### Calculated band gap, mean nearest-neighbour distance and electron affinity of films with (010) faces

This table summarizes calculated values of band gap, mean nearest-neighbour distance and electron affinity for 19 films with (010) faces. Each value comes from PBEsol, as implemented in VASP 6.6.1.

| crystal | crystal structure | film | band gap (eV) | mean nearest-neighbour distance (Å) | electron affinity (eV) |
|---|---|---|---|---|---|
| PbTe(010) | – | 8 Å, Te at the surface | 0.56 | 3.06 | 4.2 |
| Sc2Ge2Te3Se2(010) | Cm | 11.4 Å | 0.77 | 2.68 | 4.0 |
| BeCd4Te3Se2(010) | Cm | 6.5 Å | 1.65 | 2.52 | 3.8 |
| MgCd3Se2S2(010) | Cm | 4.2 Å | 2.29 | 2.45 | 3.8 |
| GaInAsP(010) | Pm | 10.2 Å | 0.93 | 2.42 | 4.1 |
| Al2InAs2P(010) | Cm | 8.1 Å | 1.18 | 2.41 | 4.2 |
| AlGa2As2P(010) | Imm2 | 5.9 Å | 0.27 | 2.39 | 5.1 |
| ZnCd2SeS2(010) | Imm2 | 6.1 Å | 1.61 | 2.39 | 3.9 |
| AlInB2Sb4(010) | Cm | 8.1 Å | 0.31 | 2.38 | 4.4 |
| SrF2(010) | Pnma | 3.8 Å | 6.92 | 2.36 | 1.5 |
| Al2BAs3(010) | Imm2 | 17.1 Å | 0.42 | 2.22 | 4.2 |
| SrSnO2(010) | P2_1/m | 8.9 Å | 1.97 | 2.14 | 2.0 |
| ZrHfO4(010) | P2_1/c | 7.3 Å | 3.60 | 2.00 | 3.9 |
| KIO3(010) | P2_1/m | 6.4 Å | 4.00 | 1.98 | 2.6 |
| GeSnO4(010) | Cmmm | 13.1 Å | 0.97 | 1.93 | 6.5 |
| ZrTiO4(010) | P2_1/m | 7.2 Å | 3.22 | 1.91 | 3.8 |
| GaAlN2(010) | Pmc2_1 | 16.3 Å | 2.36 | 1.88 | 3.5 |
| HfTiO4(010) | P2_12_12 | 5.1 Å | 2.99 | 1.86 | 3.8 |
| ScAl3N4(010) | Cm | 6.4 Å | 2.55 | 1.85 | 2.5 |

In most cases, a crystal with a larger electron affinity than another has a smaller band gap. Among the departures from this tendency is ZrHfO4(010). Its electron affinity of 3.9 eV exceeds the 2.0 eV of SrSnO2(010), whereas its band gap (3.60 eV) is larger than the 1.97 eV found for SrSnO2(010). A second exception concerns GeSnO4(010) and Al2BAs3(010). Although GeSnO4(010) has the larger electron affinity (6.5 eV against 4.2 eV), its band gap is larger than that of Al2BAs3(010) (0.97 eV against 0.42 eV). Of all entries, GeSnO4(010) shows the largest electron affinity and SrF2(010) the smallest.